The band gaps shown here for 11 crystals that contain lead are calculated values. GPAW was used, with HSE06@PBE as the method. The calculations were done on structures that had previously been relaxed with PBEsol. No calculation is needed for the mean atomic mass, which is given by the formula.

| crystal | structure | mean atomic mass (u) | band gap (eV) |
|---|---|---|---|
| PbF2 | P2_12_12_1 | 81.7 | 5.5 |
| CaPbO2 | P-6m2 | 69.8 | 2.5 |
| PbF2 | fluorite | 81.7 | 5.7 |
| Pb4Te2SeS | P2/m | 149.4 | 0.8 |
| Hf2SnPb3O9 | P3m1 | 82.8 | 4.2 |
| SiPbO3 | cubic perovskite | 56.7 | 2.9 |
| CaPbS2 | P4/mmm | 77.8 | 0.8 |
| BaPb3Te4 | Pm-3m | 158.7 | 1.3 |
| PbF2 | Pnma | 81.7 | 5.5 |
| ZrHfPb2O6 | P4/mmm | 78.0 | 3.5 |
| PbSb2O6 | P-31m | 60.7 | 3.1 |

The mean atomic mass of CaPbS2, 77.8 u, is close to that of ZrHfPb2O6, 78.0 u. The band gap, however, is 0.8 eV for CaPbS2 and 3.5 eV for ZrHfPb2O6. The band gap cannot be told from the mean atomic mass here, since no clear relation between the two is found. Averaged over the 3 crystals that contain fluorine, the band gap is 5.6 eV. For the remaining crystals, the average is 2.4 eV.